**Calculated change in volume per atom and distance to the site's neighbours across point defects in crystals that contain indium**

This table gathers 13 point defects in crystals that contain indium and gives the change in volume per atom and distance to the site's neighbours of each, as r2SCAN+rVV10 predicts them in the unnamed code.

| crystal | crystal structure | defect | change in volume (%) | mean distance to neighbours (Å) |
|---|---|---|---|---|
| GaIn2N3 | P3m1 | 25% Mg | −2.656 | 2.0930 |
| In7As4P3 | R3 | O-doped, cell of 28 atoms | −2.514 | 2.2832 |
| Al2InSbAs2 | P3m1 | 25% Se | −1.332 | 2.6640 |
| InSe | R3m | 12.5% Au | −1.297 | 2.5729 |
| In3AgP2Te2 | P-4m2 | Ge-doped, cell of 32 atoms | −0.556 | 2.5768 |
| InAs | wurtzite | Mg-doped, cell of 48 atoms | −0.322 | 2.5882 |
| InN | wurtzite | Y-doped, cell of 48 atoms | 0.635 | 2.2346 |
| AlIn3P4 | P-42m | Cd-doped, −2.4% biaxial strain in the (001) plane, cell of 32 atoms | 0.972 | 2.5266 |
| Al2In3N5 | R3m | Pb-doped, cell of 40 atoms | 1.122 | 2.2311 |
| GaInCu2Te4 | I-4 | Pb-doped, cell of 32 atoms | 2.494 | 2.9727 |
| InCuSe2 | I-42d | Ga-doped, cell of 32 atoms | 2.710 | 2.4981 |
| In3CuAs2Te2 | P-4m2 | Hg-doped, cell of 32 atoms | 2.846 | 2.8186 |
| CuInS2 | I-42d | 25% Mo | 4.261 | 2.2937 |

The changes in volume per atom scatter without a clear trend when we order the crystals by distance to the site's neighbours.